## Table of minimum direct gap and effective electron mass for crystals of space group Cm

Below are 14 crystals of space group Cm. Their minimum direct gap and effective electron mass were computed at the LDA level with CP2K. Before these calculations, all structures had been relaxed with PBE. The mean atomic masses require no calculation. They are taken from the formulas.

```json
[
  {"crystal": "Y2Al3GaN6", "minimum direct gap (eV)": 2.237, "mean atomic mass (u)": 34.38, "electron mass (mₑ)": 0.26},
  {"crystal": "ScAl3In4N8", "minimum direct gap (eV)": 0.993, "mean atomic mass (u)": 43.58, "electron mass (mₑ)": 0.17},
  {"crystal": "B6PN5", "minimum direct gap (eV)": 2.137, "mean atomic mass (u)": 13.82, "electron mass (mₑ)": 0.43},
  {"crystal": "ScAlIn2O6", "minimum direct gap (eV)": 2.074, "mean atomic mass (u)": 39.76, "electron mass (mₑ)": 0.29},
  {"crystal": "Al5GaN6", "minimum direct gap (eV)": 3.615, "mean atomic mass (u)": 24.06, "electron mass (mₑ)": 0.29},
  {"crystal": "Zn6Te5S", "minimum direct gap (eV)": 0.622, "mean atomic mass (u)": 88.53, "electron mass (mₑ)": 0.09},
  {"crystal": "Al3Ga3In2N8", "minimum direct gap (eV)": 1.293, "mean atomic mass (u)": 39.49, "electron mass (mₑ)": 0.17},
  {"crystal": "YSc2AlIn2N6", "minimum direct gap (eV)": 1.801, "mean atomic mass (u)": 43.29, "electron mass (mₑ)": 0.31},
  {"crystal": "AlGaInN3", "minimum direct gap (eV)": 1.247, "mean atomic mass (u)": 42.26, "electron mass (mₑ)": 0.16},
  {"crystal": "Al4GaSb5", "minimum direct gap (eV)": 0.824, "mean atomic mass (u)": 78.65, "electron mass (mₑ)": 0.06},
  {"crystal": "Al3In4BN8", "minimum direct gap (eV)": 0.759, "mean atomic mass (u)": 41.44, "electron mass (mₑ)": 0.16},
  {"crystal": "AlGaO3", "minimum direct gap (eV)": 2.881, "mean atomic mass (u)": 28.94, "electron mass (mₑ)": 0.30},
  {"crystal": "Na2Bi2TeS3", "minimum direct gap (eV)": 1.098, "mean atomic mass (u)": 85.97, "electron mass (mₑ)": 0.19},
  {"crystal": "Ga3InN4", "minimum direct gap (eV)": 0.819, "mean atomic mass (u)": 47.50, "electron mass (mₑ)": 0.10}
]
```

The effective electron mass ranges from 0.06 mₑ for Al4GaSb5 to 0.43 mₑ for B6PN5. So B6PN5 has the largest value, and Al4GaSb5 has the smallest. Compare any two crystals in the table. In most cases, the one with the larger effective electron mass also has the larger minimum direct gap. An exception to the trend: B6PN5 has a larger effective electron mass than Al5GaN6 (0.43 mₑ against 0.29 mₑ), but a smaller minimum direct gap (2.137 eV against 3.615 eV). Likewise, YSc2AlIn2N6 does not follow the tendency when set beside Y2Al3GaN6. Its effective electron mass of 0.31 mₑ is larger than the 0.26 mₑ of Y2Al3GaN6. Its minimum direct gap of 1.801 eV is nevertheless smaller than the 2.237 eV of Y2Al3GaN6.